## Computed maximum zone-centre phonon frequency without LO shift, formation energy and mean nearest-neighbour distance for crystals of three elements

The values in this table come from PET-MAD-S 1.6+D3(BJ) calculations in UPET and cover the maximum zone-centre phonon frequency without LO shift, formation energy and mean nearest-neighbour distance of 13 crystals of three elements. We take the mean atomic mass from the formula, not from the calculations.

```
crystal,structure,"max. phonon at Γ, no LO shift (cm⁻¹)",formation energy (eV/atom),mean nearest-neighbour distance (Å),mean atomic mass (u)
Ag4I3Cl,Pm-3m,128.51,-0.458,2.989,105.95
LiLaBr4,R-3m,172.97,-1.915,2.996,77.58
YAgSe2,P3m1,214.82,-1.416,2.663,88.68
TaRuBi,half-Heusler,221.47,-0.108,2.692,163.67
TaNbSb2,Imm2,246.74,-0.103,2.781,129.34
GaInSe2,P6_3mc,268.76,-0.653,2.556,85.62
In5As3P2,Imm2,325.98,-0.363,2.572,86.08
PtSnS4,C2/m,340.37,-0.571,2.425,73.67
LiAgCl2,Pmn2_1,374.07,-1.363,2.386,46.43
Ba3Y2S6,I4/mmm,379.41,-2.480,2.722,71.11
Al2CS,P3m1,749.24,-0.627,2.026,24.51
SrPbH4,P4/nmm,1212.25,-0.159,2.213,49.81
H6Se4C13,P-1,3222.97,0.206,1.310,20.79
```

LiLaBr4 has the largest mean nearest-neighbour distance in the table, at 2.996 Å, and H6Se4C13 the smallest, at 1.310 Å. Crystals with a larger mean nearest-neighbour distance mostly have a lower maximum zone-centre phonon frequency without LO shift. Ba3Y2S6 departs from this tendency: its mean nearest-neighbour distance is larger than that of GaInSe2 (2.722 Å against 2.556 Å), yet its maximum zone-centre phonon frequency without LO shift is higher (379.41 cm⁻¹ against 268.76 cm⁻¹). The comparison of TaNbSb2 with YAgSe2 gives another counterexample. Although TaNbSb2 has the larger mean nearest-neighbour distance of the two (2.781 Å against 2.663 Å), its maximum zone-centre phonon frequency without LO shift is higher than that of YAgSe2, at 246.74 cm⁻¹ against 214.82 cm⁻¹.